Crystals that contain molybdenum: calculated Fermi velocity and density of states near the Fermi level

The table below lists the Fermi velocity and density of states near the Fermi level of 10 crystals that contain molybdenum, calculated at the LAK level with VASP 6.6.1. The crystal structures used in these calculations had previously been relaxed at the r2SCAN level. The column of mean atomic masses is derived from the formulas and is not a result of the calculations.

| crystal | mean atomic mass (u) | mean Fermi velocity (×10⁵ m/s) | DOS within 0.2 eV of the Fermi level (states/eV per atom) |
|---|---|---|---|
| MoP (Cmcm) | 63.5 | 5.4 | 0.55 |
| AlMo (Cmme) | 61.5 | 4.9 | 0.61 |
| ZrMoCN (R3m) | 53.3 | 5.0 | 0.37 |
| AgMo3 (P2/m) | 98.9 | 4.1 | 0.68 |
| TiMo (C2/m) | 71.9 | 3.6 | 1.01 |
| TiMoCN (R3m) | 42.5 | 5.5 | 0.36 |
| HfMoSiC (R3m) | 78.6 | 3.7 | 0.27 |
| TiMoSiC (R3m) | 46.0 | 3.6 | 0.71 |
| CrMoSiC (R3m) | 47.0 | 3.2 | 0.77 |
| PtRhMo2 (Pmm2) | 122.5 | 5.8 | 0.53 |

Across the table, the Fermi velocity generally runs opposite to the density of states near the Fermi level: where the density of states near the Fermi level is higher, the Fermi velocity is usually lower. This trend does not hold for every pair, however. Of MoP and HfMoSiC, MoP has the higher density of states near the Fermi level (0.55 states/eV per atom against 0.27 states/eV per atom), yet its Fermi velocity (5.4 ×10⁵ m/s) is higher than that of HfMoSiC (3.7 ×10⁵ m/s). Averaged over the 3 crystals that contain silicon, the Fermi velocity is 3.5 ×10⁵ m/s, compared with 4.9 ×10⁵ m/s for the others. The Fermi velocity ranges from 3.2 ×10⁵ m/s for CrMoSiC to 5.8 ×10⁵ m/s for PtRhMo2.